Shear modulus and band gap for a set of crystals that contain bromine

Here we present shear modulus and band gap for 7 crystals that contain bromine, all calculated with PBEsol in GPAW.

```
crystal,shear modulus (GPa),band gap (eV)
KTlBr2 (P-3m1),7.02,3.030
Ag3IBr2 (I4/mmm),12.06,0.397
CsScBrCl2 (P4/mmm),20.40,0.000
Sr2AsBr (R-3m),18.54,1.298
CsRbZn2Br6 (P-6m2),4.63,3.151
CsBr (CsCl type),9.48,4.438
K5Br2Cl3 (Immm),9.38,4.582
```

- The shear modulus ranges from 4.63 GPa for CsRbZn2Br6 to 20.40 GPa for CsScBrCl2.
- Crystals with a larger band gap tend to have a lower shear modulus.
- An exception appears for CsBr and KTlBr2, where CsBr has the larger band gap (4.438 eV against 3.030 eV) but a higher shear modulus (9.48 GPa against 7.02 GPa).
- K5Br2Cl3 and CsRbZn2Br6 do not follow the tendency either, since K5Br2Cl3 has the larger band gap (4.582 eV vs. 3.151 eV) while its shear modulus is higher than that of CsRbZn2Br6 (9.38 GPa vs. 4.63 GPa).

With PBEsol, calculated band gaps tend to come out smaller than measured values.